We calculated the maximum gap near the Fermi level and maximum atomic spin moment for 6 nitrogen vacancies, using PBEsol in VASP 6.6.1, and collected the results in the table that follows. Before any of this, the structures had been relaxed with a different method, PBE.

| crystal | crystal structure | defect | max. gap near the Fermi level (eV) | max. spin moment of an atom (μB) |
|---|---|---|---|---|
| BN | wurtzite | N vacancy, cell of 47 atoms | 3.596 | 0.339 |
| Si5GeN8 | Pm | N vacancy (site 2 of 8), cell of 27 atoms | 1.418 | 0.201 |
| Si2GeN4 | I-42d | N vacancy, cell of 27 atoms | 1.028 | 0.201 |
| Ge2N2O | Cmc2_1 | N vacancy, cell of 29 atoms | 1.264 | 0.173 |
| Si3N4 | P6_3/m | N vacancy (site 1 of 2), cell of 27 atoms | 2.235 | 0.101 |
| Si3Ge3N8 | R3 | N vacancy (next to 3 Si), cell of 27 atoms | 1.619 | 0.094 |

If you run down the column, the N vacancy in BN has the largest maximum atomic spin moment at 0.339 μB, and the N vacancy in Si3Ge3N8 has the smallest at 0.094 μB. Sorting by maximum gap near the Fermi level leaves the maximum atomic spin moments scattered, so for this set there is no clear link between them.